For 7 crystals that contain oxygen, we worked out the volume per atom, formation energy and band gap. The method was r2SCAN, and the program was GPAW 26.7.0. The table shows the values.

```
crystal    structure  volume per atom (Å³)  formation energy (eV/atom)  band gap (eV)
SbO2          rutile                13.467                     −1.2193          0.000
Mg3SiO         Pm-3m                14.689                     −1.1086          0.000
CoPtO2          R-3m                10.287                     −1.0563          0.000
Zn2CdO3         P3m1                13.109                     −1.4220          0.449
WO3           P4/ncc                13.530                     −2.3198          1.462
Al2CdS2O2       Imma                14.310                     −1.7002          1.702
GeO2          rutile                 9.344                     −1.8217          2.323
```

In most cases, a larger band gap goes with a lower formation energy. There may be exceptions. Compare Al2CdS2O2 with WO3. The band gap is larger for Al2CdS2O2 (1.702 eV) than for WO3 (1.462 eV). But the formation energy of Al2CdS2O2 (−1.7002 eV/atom) is higher than that of WO3 (−2.3198 eV/atom).